# Worked example: Drude plasma energy, basal-plane product of resistivity and mean free path and Poisson's ratio of crystals of space group I-4m2

The table below lists the Drude plasma energy, basal-plane product of resistivity and mean free path and Poisson's ratio of 9 crystals of space group I-4m2, all calculated with r2SCAN in the unnamed plane-wave code.

| crystal | Drude plasma energy (eV) | basal-plane product of resistivity and mean free path (×10⁻¹⁶ Ω m²) | Poisson's ratio |
|---|---|---|---|
| CuAg2Sn | 6.62 | 12.6 | 0.405 |
| AlCu2Pt | 7.13 | 11.0 | 0.362 |
| TiGa2Ag | 4.99 | 12.3 | 0.321 |
| Zr2Mo2CN | 3.03 | 11.8 | 0.318 |
| HfPdRuSi2 | 4.97 | 16.5 | 0.303 |
| HfPtRuSi2 | 5.04 | 16.8 | 0.301 |
| HfNiRuSi2 | 4.71 | 16.2 | 0.288 |
| Ta2Mo2CN | 4.45 | 12.5 | 0.269 |
| WMoC | 4.53 | 12.3 | 0.251 |

- The Drude plasma energy and the Poisson's ratio tend to rise together: where the Drude plasma energy is higher, the Poisson's ratio is usually higher too.
- A case that runs against it is HfNiRuSi2, whose Drude plasma energy of 4.71 eV exceeds the 3.03 eV of Zr2Mo2CN, while its Poisson's ratio of 0.288 is lower than the value for Zr2Mo2CN, 0.318.
- If we split the table, the 3 crystals that contain molybdenum come to a mean Poisson's ratio of 0.279, and the remaining ones to 0.330.